For this exercise I calculated the defect formation energy and gap between filled and empty levels of 8 magnesium interstitials with r2SCAN, running the unnamed code, and collected the results in the table below.

| crystal | crystal structure | defect | defect formation energy (eV) | gap between filled and empty levels (eV) |
|---|---|---|---|---|
| MgPbTeSe | R3m | Mg interstitial, cell of 29 atoms | 1.70 | 0.0 |
| MgS | P6_3mc | Mg interstitial, cell of 65 atoms | 7.11 | 0.4 |
| MgMnCr4Se8 | F-43m | Mg interstitial, cell of 29 atoms | 0.23 | 0.0 |
| Mg2SiSnN4 | Pc | Mg interstitial, cell of 33 atoms | 3.47 | 1.4 |
| Mg2Zn3O5 | R3m | Mg interstitial, cell of 31 atoms | 0.83 | 0.9 |
| MgO | wurtzite | Mg interstitial, cell of 37 atoms | 11.41 | 0.0 |
| Ba2MgP2 | Ibam | Mg interstitial, cell of 31 atoms | 1.88 | 0.0 |
| MgHgS2 | P-4m2 | Mg interstitial, cell of 33 atoms | 0.31 | 0.5 |

No crystal in the table has a defect formation energy above that of the Mg interstitial in MgO (11.41 eV) or below that of the Mg interstitial in MgMnCr4Se8 (0.23 eV). The defect formation energy and gap between filled and empty levels columns show no clear relation to each other. I treat the defects as neutral and take the pure elements as the source and sink for exchanged atoms.